The table lists ionisation energy, electron affinity and minimum direct gap for 8 films with (100) faces. All values were calculated with PBE in SIESTA 5.4.2. These calculations start from structures relaxed with PBEsol.

```
crystal         crystal structure             film  ionisation energy (eV)  electron affinity (eV)  minimum direct gap (eV)
Sc2O3(100)                   C2/m           11.3 Å                   6.306                    2.56                    3.743
Sr2HfTiO6(100)               I4/m            8.4 Å                   5.891                    2.89                    3.003
Zn5Te2S3(100)                  C2            8.9 Å                   5.176                    3.77                    1.444
MgZnHgTe3(100)               Imm2            6.7 Å                   5.022                    3.44                    1.585
ZrO2(100)                P4_2/nmc            9.0 Å                   4.994                    1.99                    3.044
K2PtH4(100)                I4/mmm            8.5 Å                   4.712                    2.00                    2.807
Si3GeSn2(100)                Imm2  8.2 Å, H-capped                   4.457                    3.52                    0.936
BaHfTe3(100)                 Pnma            4.0 Å                   4.381                    4.09                    0.286
```

The minimum direct gap spans from 0.286 eV for BaHfTe3(100) to 3.743 eV for Sc2O3(100). The trend is negative. A larger electron affinity usually comes with a smaller minimum direct gap. The trend fails for Sc2O3(100) and ZrO2(100). By electron affinity, Sc2O3(100) is ahead: 2.56 eV against 1.99 eV. By minimum direct gap, the result is larger for Sc2O3(100): 3.743 eV against 3.044 eV.